For 9 crystals that contain lithium, I calculated the minimum optical phonon frequency and maximum zone-centre phonon frequency without LO shift with SevenNet-0 in SevenNet 0.13.0, and the results are in the table below.

```json
[
  {"crystal": "Li2PbO2", "structure": "C2/c", "min. optical phonon at Γ (cm⁻¹)": -205, "max. phonon at Γ, no LO shift (cm⁻¹)": 710.62},
  {"crystal": "LiAuS2", "structure": "C2/c", "min. optical phonon at Γ (cm⁻¹)": 63, "max. phonon at Γ, no LO shift (cm⁻¹)": 335.08},
  {"crystal": "Li3TaNb2O9", "structure": "Cmmm", "min. optical phonon at Γ (cm⁻¹)": -249, "max. phonon at Γ, no LO shift (cm⁻¹)": 930.34},
  {"crystal": "LiCuAgS2", "structure": "I-4m2", "min. optical phonon at Γ (cm⁻¹)": -31, "max. phonon at Γ, no LO shift (cm⁻¹)": 462.65},
  {"crystal": "Li3ZnSn", "structure": "R3m", "min. optical phonon at Γ (cm⁻¹)": 95, "max. phonon at Γ, no LO shift (cm⁻¹)": 311.68},
  {"crystal": "LiCoO2", "structure": "R-3m", "min. optical phonon at Γ (cm⁻¹)": 188, "max. phonon at Γ, no LO shift (cm⁻¹)": 503.39},
  {"crystal": "KLiTa2O6", "structure": "Amm2", "min. optical phonon at Γ (cm⁻¹)": -181, "max. phonon at Γ, no LO shift (cm⁻¹)": 840.86},
  {"crystal": "Li2VGaO4", "structure": "P2/m", "min. optical phonon at Γ (cm⁻¹)": 123, "max. phonon at Γ, no LO shift (cm⁻¹)": 531.05},
  {"crystal": "Ba2LiSbO4", "structure": "P4/mmm", "min. optical phonon at Γ (cm⁻¹)": -75, "max. phonon at Γ, no LO shift (cm⁻¹)": 568.71}
]
```

LiCoO2 has the highest minimum optical phonon frequency in the table, at 188 cm⁻¹, and Li3TaNb2O9 the lowest, at −249 cm⁻¹. Crystals with a higher minimum optical phonon frequency mostly have a lower maximum zone-centre phonon frequency without LO shift, though not in every case. Against this, LiCoO2 has a higher minimum optical phonon frequency than LiAuS2 (188 cm⁻¹ against 63 cm⁻¹), while its maximum zone-centre phonon frequency without LO shift is higher: 503.39 cm⁻¹ against 335.08 cm⁻¹. The table lists phonon frequencies, with imaginary ones written as negative numbers. A negative value therefore tells us the structure is unstable in this form.